The data set contains 14 gallium-doped crystals that contain oxygen. For each, the distance to the site's neighbours, maximum gap near the Fermi level and change in volume per atom were calculated with PBEsol, using VASP 6.6.1.

| crystal | crystal structure | defect | mean distance to neighbours (Å) | max. gap near the Fermi level (eV) | change in volume (%) |
|---|---|---|---|---|---|
| Zn3CdO4 | Pm | Ga-doped, cell of 32 atoms | 1.874 | 0.2 | 0.29 |
| ZnAg2O4 | I4_1/amd | Ga-doped, cell of 28 atoms | 1.868 | 0.3 | 0.12 |
| ZnO | rock salt | Ga-doped, cell of 32 atoms | 2.040 | 0.5 | 1.27 |
| CdSnO3 | C2/m | Ga-doped, cell of 30 atoms | 1.891 | 0.6 | −0.71 |
| In2CdO4 | spinel | Ga-doped, cell of 28 atoms | 1.948 | 0.7 | −1.61 |
| SnO2 | P4_2/mnm | Ga-doped, cell of 24 atoms | 2.007 | 1.1 | −1.52 |
| GeSn3O8 | Cmmm | Ga-doped, cell of 24 atoms | 2.008 | 1.2 | −1.70 |
| Mg2Zn3O5 | Imm2 | Ga-doped, cell of 30 atoms | 1.892 | 1.2 | 0.85 |
| CdGeO3 | R-3c | Ga-doped, cell of 40 atoms | 1.987 | 1.2 | 0.81 |
| MgMnO3 | R-3 | Ga-doped, cell of 40 atoms | 2.034 | 1.6 | −0.10 |
| Mg3Zn2O5 | R-3m | Ga-doped, cell of 40 atoms | 2.070 | 2.1 | 1.23 |
| SrTiO3 | cubic perovskite | Ga-doped, cell of 35 atoms | 1.968 | 2.2 | 0.11 |
| HfTiO4 | I-4m2 | Ga-doped, −1.6% biaxial strain in the (001) plane, cell of 30 atoms | 1.978 | 2.8 | 0.08 |
| ZrSiO4 | F-43m | Ga-doped, cell of 24 atoms | 1.815 | 4.9 | 4.11 |

No systematic connection between the distance to the site's neighbours and the maximum gap near the Fermi level is apparent in these data.